Below are 15 point defects in crystals that contain silicon. The columns give their change in volume per atom and distance to the site's neighbours. These values come from SevenNet-l3i5+D3(BJ) calculations in SevenNet 0.13.0.

```
crystal,crystal structure,defect,change in volume (%),mean distance to neighbours (Å)
Ag2HgSiTe2Se2,C2,"Cu-doped, cell of 32 atoms",-2.610,2.522
Si5SnC6,P3m1,4.17% N,-0.441,1.931
CrSiTe3,R-3,"Ga-doped, cell of 30 atoms",-0.046,2.546
SiGe3,C2/m,"P-doped, cell of 48 atoms",-0.025,2.401
Si3N4,I-43d,3.12% O,0.178,1.821
Si3Ge3N8,Pm,"Al-doped, cell of 28 atoms",0.420,1.832
LaLuSi2O7,C2,16.7% Al,1.021,1.761
CoSi,P2_13,3.12% Al,1.030,2.558
Si3SnO8,Cmmm,6.25% N,1.199,1.826
Si2SnC3,Imm2,"P-doped, cell of 30 atoms",3.422,2.197
Si2GeSnO8,Cmmm,"Bi-doped, cell of 48 atoms",3.534,2.144
K6Si2O7,P2_1/c,"Cl-doped, cell of 30 atoms",4.438,2.253
SiGeO4,P2_1,"F-doped, cell of 24 atoms",6.816,2.105
SnSiO4,Cmmm,"Cl-doped, cell of 24 atoms",9.302,2.507
TiSi3O8,Immm,"P-doped, cell of 36 atoms",16.183,2.207
```

Of all crystals here, CoSi with 3.12% Al has the largest distance to the site's neighbours. Its value is 2.558 Å. The smallest distance to the site's neighbours is that of LaLuSi2O7 with 16.7% Al, at 1.761 Å. In this table, the distance to the site's neighbours and the change in volume per atom show no clear relation. Compare Cu-doped Ag2HgSiTe2Se2 with Cl-doped SnSiO4. Their distances to the site's neighbours are close, 2.522 Å and 2.507 Å. Their changes in volume per atom are not, -2.610 % and 9.302 %.